Calculated electron affinity and ionisation energy for films that contain tin

For 8 films that contain tin, electron affinity and ionisation energy were computed using PBE+D3 in CP2K 2026.2, and the results are collected below. Before these calculations, all structures had been relaxed using PBE.

```
crystal       crystal structure             film  electron affinity (eV)  ionisation energy (eV)
Ge5Sn(11-20)               P3m1  8.4 Å, H-capped                     3.8                    4.56
MgSnO2(100)              P4/nmm            9.3 Å                     3.9                    4.93
SrSnO3(001)                Pnma           11.6 Å                     4.9                    6.02
Ge2SnN4(010)             P2_1/m            6.4 Å                     5.5                    6.08
SnCO4(100)                  I-4            7.3 Å                     5.8                    8.09
GeSnO4(110)              I4_1md            9.4 Å                     6.7                    8.05
SnSiO4(100)                  C2            9.9 Å                     6.9                    6.91
SnO2(100)                  I4/m           10.8 Å                     6.9                    7.55
```

The electron affinity mostly follows the ionisation energy: the higher the one, the larger the other, with some exceptions. Compare SnCO4(100) with SnSiO4(100). The ionisation energy of SnCO4(100) is 8.09 eV, that of SnSiO4(100) 6.91 eV, and yet the electron affinity of SnCO4(100) (5.8 eV) is smaller than that of SnSiO4(100) (6.9 eV).